Calculated shear modulus and lattice parameter a of crystals with the cubic perovskite structure

Set: 15 crystals with the cubic perovskite structure. Quantities: shear modulus and lattice parameter a. Source: PBEsol calculations in Quantum ESPRESSO. The column of mean atomic mass needs no calculation. The formula fixes it.

\begin{tabular}{lrrr}
\hline
crystal & shear modulus (GPa) & a (Å) & mean atomic mass (u) \\
\hline
CsCdBr3 & 13 & 5.48 & 97 \\
HfPbO3 & 91 & 4.11 & 87 \\
CsCdCl3 & 16 & 5.21 & 70 \\
SrTaO3 & 85 & 4.02 & 63 \\
CsCdF3 & 26 & 4.47 & 60 \\
CsZnF3 & 36 & 4.20 & 51 \\
NaCdCl3 & 12 & 5.13 & 48 \\
LiCdCl3 & 12 & 5.12 & 45 \\
KCdF3 & 22 & 4.39 & 42 \\
RbZnF3 & 38 & 4.10 & 42 \\
KPdF3 & 20 & 4.23 & 41 \\
RbMnF3 & 31 & 4.21 & 39 \\
NaZnF3 & 31 & 3.99 & 29 \\
MgTiO3 & 93 & 3.80 & 24 \\
KMgH3 & 34 & 3.97 & 13 \\
\hline
\end{tabular}

A higher shear modulus usually goes with a smaller lattice parameter a in this table. Compare HfPbO3 and KMgH3. HfPbO3 has the higher shear modulus, 91 GPa against 34 GPa. Its lattice parameter a, 4.11 Å, is still larger than the 3.97 Å of KMgH3. Only one element is swapped, moving down its group. The shear modulus goes down step by step: CsCdF3 26 GPa, CsCdCl3 16 GPa, CsCdBr3 13 GPa. Mean shear modulus: 90 GPa for the 3 crystals that contain oxygen, 24 GPa for the others.